The table lists the lattice parameter a, density and formation energy of 16 crystals of space group P4mm that contain silicon, calculated with PBE in the unnamed plane-wave code. The mean atomic mass is not a calculated result. It follows from the chemical formula.

```
crystal      a (Å)  density (g/cm³)  formation energy (eV/atom)  mean atomic mass (u)
NiPtIr3Si5    2.87             12.2                     -0.2695                 97.09
Hf2Si2PI      3.58              7.9                     -0.6141                 95.17
Hf2V2SiGe     3.68              9.5                     -0.6746                 93.26
Hf2Si2PBr     3.58              8.0                     -0.7129                 87.34
PtIrRu3Si5    2.95             10.4                     -0.4597                 83.09
Ni2Pt2Si3Ge   3.36             10.0                     -0.3971                 83.05
Hf2Si2PCl     3.57              7.7                     -0.8079                 79.93
PdPtRu3Si5    2.97              9.2                     -0.4511                 74.51
NiPd3PtSi5    3.04              8.6                     -0.2487                 71.35
NiPtRu3Si5    2.96              9.0                     -0.4553                 69.74
VPtRu3Si5     2.97              8.8                     -0.4533                 68.97
TiPtRu3Si5    2.94              8.5                     -0.5130                 68.66
Zr2V2SiGe     3.71              6.4                     -0.7245                 64.17
Co3NiPtSi5    2.80              8.1                     -0.3202                 57.10
Ti2V2SiGe     3.56              5.6                     -0.6242                 49.72
Sc2V2SiGe     3.76              4.8                     -0.6291                 48.75
```

For most crystals, the higher the formation energy, the smaller the lattice parameter a. Compare Ni2Pt2Si3Ge and TiPtRu3Si5. With -0.3971 eV/atom, the formation energy of Ni2Pt2Si3Ge is higher than the -0.5130 eV/atom of TiPtRu3Si5, yet its lattice parameter a, 3.36 Å, is larger than 2.94 Å. NiPd3PtSi5 and PtIrRu3Si5 also run against the trend. The formation energy of NiPd3PtSi5 is higher (-0.2487 eV/atom against -0.4597 eV/atom), but the lattice parameter a of NiPd3PtSi5, 3.04 Å, is larger than the 2.95 Å found for PtIrRu3Si5. A mean lattice parameter a of 2.98 Å holds for the 9 crystals that contain platinum. The rest average 3.63 Å. At 3.76 Å, the lattice parameter a of Sc2V2SiGe is the largest in the table. At 2.80 Å, that of Co3NiPtSi5 is the smallest.